Calculated band gaps of crystals of space group Pm

This table holds calculated band gaps for 11 crystals of space group Pm. I ran the calculations in VASP 6.6.1 at the HSE06 level. I had relaxed the crystal structures with PBEsol before these calculations. The column with the mean atomic mass is taken from the formula, not from the calculations.

```
crystal,band gap (eV),mean atomic mass (u)
Al3InSb2As2,1.4,73.6
YAlGa2N4,2.6,38.9
Mg2Cd2TeS3,2.2,62.2
Sc2Br3Cl3,3.7,54.5
Y2Br3Cl3,4.5,65.5
Na2Li2ScNbN4,1.9,25.4
Si2Sn,0.8,58.3
Al4Ga2Sb3As3,1.2,69.8
La2Br3Cl3,5.0,78.0
Cd4Te3Se,1.4,113.9
BaNa4SrCd2Sb4,0.8,85.7
```

Knowing the mean atomic mass of a crystal in this table tells little about its band gap. Separating out the 3 crystals that contain chlorine gives a mean band gap of 4.4 eV for them and 1.5 eV for the rest. Down the group, each replacement raises the band gap: Sc2Br3Cl3 3.7 eV, Y2Br3Cl3 4.5 eV, La2Br3Cl3 5.0 eV.